Using rev-vdW-DF2 in VASP, we calculated the densities of 13 crystals of space group P4/nmm, and the results are collected in the table below. Unlike the other columns, the mean atomic mass was not calculated but simply read off the chemical formula.

```
crystal  density (g/cm³)  mean atomic mass (u)
SrGeCl4             3.33                  50.3
BaGeCl4             3.64                  58.6
MgCuO2              3.76                  30.0
GeO                 5.16                  44.3
CaSn2O3             5.33                  54.2
ZnSe                5.33                  72.2
ZnCuO2              5.41                  40.2
CuSe                6.27                  71.3
Bi2S2O              7.53                  99.6
BiClO               7.67                  86.8
BiIO                7.87                 117.3
BiBrO               7.97                 101.6
LaPbO               8.35                 120.7
```

Where the mean atomic mass is higher, the density is usually higher as well. The comparison of BaGeCl4 with ZnCuO2 goes against the trend. With 58.6 u to 40.2 u, BaGeCl4 has the higher mean atomic mass, but with 3.64 g/cm³ to 5.41 g/cm³, its density is the lower of the two. Because density is the mean atomic mass divided by the volume per atom, a looser packing can cancel out heavier atoms. That is what happens with BaGeCl4: its volume per atom is 26.730 Å³, against 12.345 Å³ for ZnCuO2, so it is the less dense crystal.